The following 10 crystals of space group Fm-3m are listed with their Young's modulus, Poisson's ratio, Fermi velocity and elastic constant C44, as calculated in GPAW with PBE.

| crystal | Young's modulus (GPa) | Poisson's ratio | mean Fermi velocity (×10⁵ m/s) | C44 (GPa) |
|---|---|---|---|---|
| Sr3In | 20.4 | 0.31 | 3.75 | 14.0 |
| Li3Zn | 23.7 | 0.34 | 7.39 | 20.9 |
| Li3In | 37.1 | 0.26 | 8.39 | 27.1 |
| Li3Ga | 41.1 | 0.25 | 8.16 | 30.4 |
| Li3Pb | 41.6 | 0.24 | 8.22 | 31.9 |
| Ti3Ta | 53.6 | 0.43 | 2.65 | 35.1 |
| Fe3Sn | 107.7 | 0.38 | 3.31 | 94.2 |
| AlFe3 | 159.1 | 0.34 | 2.55 | 142.3 |
| TaFe3 | 220.4 | 0.33 | 3.17 | 110.1 |
| Mn3Al | 230.0 | 0.28 | 1.53 | 136.1 |

The table shows a tendency toward a lower Fermi velocity in crystals with a higher elastic constant C44. Against the tendency: elastic constant C44 31.9 GPa for Li3Pb and 14.0 GPa for Sr3In, Fermi velocity 8.22 ×10⁵ m/s and 3.75 ×10⁵ m/s. The Fermi velocity of Li3Pb is thus higher despite its higher elastic constant C44.